For 12 crystals of space group R-3m, the minimum direct gap and effective hole mass were calculated with LDA, using FLEUR MaX-R8.1. The results are gathered in the table below. The crystal structures were relaxed beforehand with PBE, a different method from the one used for these values.

```
crystal  minimum direct gap (eV)  hole mass (mₑ)
Ca2TeO                     0.511            0.33
LiSbO2                     1.141            1.10
LiBiO2                     1.370            1.13
Ba2TeO                     1.440            0.47
NaBiO2                     1.490            2.56
LiAsO2                     1.595            0.99
KBiO2                      1.633            2.59
SiGe5N8                    1.955            0.76
CsLuS2                     2.534            0.49
KLuS2                      2.971            0.48
NaLuS2                     3.059            0.47
Li4SeS                     3.370            0.62
```

If we compare the minimum direct gap with the effective hole mass, no clear pattern appears in this set of crystals. The minimum direct gap of Li4SeS, 3.370 eV, is the largest in the table, while that of Ca2TeO, 0.511 eV, is the smallest.

Among the crystals, 4 contain sulfur. Their mean minimum direct gap is 2.984 eV, against 1.392 eV for the other crystals. In LiAsO2 1.595 eV, LiSbO2 1.141 eV, LiBiO2 1.370 eV, where only one element changes down a group, we might expect a steady trend in the minimum direct gap, but there is none.